### Table of volume per atom, minimum direct gap and density, crystals of space group Cmmm

Below are volume per atom, minimum direct gap and density of 6 crystals of space group Cmmm. The values come from PBEsol+D3 calculations run in SIESTA.

\begin{tabular}{lrrr}
\hline
crystal & volume per atom (Å³) & minimum direct gap (eV) & density (g/cm³) \\
\hline
Mg5ZnO6 & 9.4 & 3.892 & 4.186 \\
ZnCdF4 & 13.2 & 3.171 & 5.302 \\
SiGeO4 & 8.7 & 2.675 & 5.255 \\
BaSrO4 & 14.9 & 2.433 & 5.370 \\
Mg5ZnS6 & 17.1 & 1.762 & 3.064 \\
Mg5ZnSe6 & 19.8 & 1.012 & 4.623 \\
\hline
\end{tabular}

In this set, volume per atom does not follow density in any clear way. For reference: density equals mean atomic mass over volume per atom. Mass in u over volume in Å³, times 1.6605, yields g/cm³. Density is highest for BaSrO4, at 5.370 g/cm³, and lowest for Mg5ZnS6, at 3.064 g/cm³.